Below are shear modulus and lattice parameter a of 10 crystals of space group Im-3m. All values come from PBEsol calculations in Quantum ESPRESSO 7.5.

| crystal | shear modulus (GPa) | a (Å) |
|---|---|---|
| Mg4Tl3Ag | 7.13 | 7.05 |
| Cs4ICl3 | 9.56 | 8.42 |
| CsRb3Cl4 | 11.28 | 7.88 |
| Mg4TlAg3 | 22.42 | 6.71 |
| Mg3CdAg4 | 29.42 | 6.57 |
| Mg4AuRh3 | 57.69 | 6.23 |
| Sc4AlRu3 | 61.19 | 6.41 |
| Nb7Au | 72.60 | 6.51 |
| AlRu4Si3 | 123.44 | 5.83 |
| TiRu4Si3 | 142.84 | 5.87 |

TiRu4Si3 has the highest shear modulus in the table, 142.84 GPa. The lowest shear modulus, 7.13 GPa, belongs to Mg4Tl3Ag. Crystals with a higher shear modulus mostly have a smaller lattice parameter a. The trend does not hold for Nb7Au and Mg4AuRh3. With 72.60 GPa against 57.69 GPa, the shear modulus of Nb7Au is higher, while its lattice parameter a, 6.51 Å against 6.23 Å, is larger.